The Debye temperature, longitudinal speed of sound and Poisson's ratio listed here for 13 crystals of space group P4/mmm are calculated values (r2SCAN, GPAW 26.7.0). The mean atomic mass is taken from the formula, not computed.

```json
[
  {"crystal": "GeSnTe2", "elastic Debye temperature (K)": 247.5, "longitudinal speed of sound (km/s)": 3.834, "mean atomic mass (u)": 111.63, "Poisson's ratio": 0.21},
  {"crystal": "CaMgSe2", "elastic Debye temperature (K)": 362.9, "longitudinal speed of sound (km/s)": 5.298, "mean atomic mass (u)": 55.58, "Poisson's ratio": 0.22},
  {"crystal": "Li2BrCl", "elastic Debye temperature (K)": 338.4, "longitudinal speed of sound (km/s)": 4.583, "mean atomic mass (u)": 32.31, "Poisson's ratio": 0.22},
  {"crystal": "GeSnSe2", "elastic Debye temperature (K)": 287.9, "longitudinal speed of sound (km/s)": 4.291, "mean atomic mass (u)": 87.32, "Poisson's ratio": 0.23},
  {"crystal": "CrIr", "elastic Debye temperature (K)": 493.1, "longitudinal speed of sound (km/s)": 6.084, "mean atomic mass (u)": 122.11, "Poisson's ratio": 0.25},
  {"crystal": "HfAl", "elastic Debye temperature (K)": 345.2, "longitudinal speed of sound (km/s)": 4.818, "mean atomic mass (u)": 102.74, "Poisson's ratio": 0.25},
  {"crystal": "TiIn", "elastic Debye temperature (K)": 369.6, "longitudinal speed of sound (km/s)": 5.187, "mean atomic mass (u)": 81.34, "Poisson's ratio": 0.26},
  {"crystal": "NaPb", "elastic Debye temperature (K)": 163.9, "longitudinal speed of sound (km/s)": 2.669, "mean atomic mass (u)": 115.09, "Poisson's ratio": 0.27},
  {"crystal": "Cs2IBr", "elastic Debye temperature (K)": 101.3, "longitudinal speed of sound (km/s)": 2.165, "mean atomic mass (u)": 118.16, "Poisson's ratio": 0.30},
  {"crystal": "LiSb", "elastic Debye temperature (K)": 219.8, "longitudinal speed of sound (km/s)": 3.647, "mean atomic mass (u)": 64.35, "Poisson's ratio": 0.33},
  {"crystal": "LiBi", "elastic Debye temperature (K)": 158.6, "longitudinal speed of sound (km/s)": 2.757, "mean atomic mass (u)": 107.96, "Poisson's ratio": 0.34},
  {"crystal": "CdHgS2", "elastic Debye temperature (K)": 231.2, "longitudinal speed of sound (km/s)": 3.926, "mean atomic mass (u)": 94.28, "Poisson's ratio": 0.35},
  {"crystal": "Pt2SeS", "elastic Debye temperature (K)": 231.4, "longitudinal speed of sound (km/s)": 4.061, "mean atomic mass (u)": 125.30, "Poisson's ratio": 0.38}
]
```

Crystals with a higher longitudinal speed of sound tend to have a higher Debye temperature. An exception: CaMgSe2 has a higher longitudinal speed of sound than TiIn (5.298 km/s against 5.187 km/s), yet its Debye temperature is lower (362.9 K against 369.6 K). The Debye temperature is highest for CrIr (493.1 K) and lowest for Cs2IBr (101.3 K).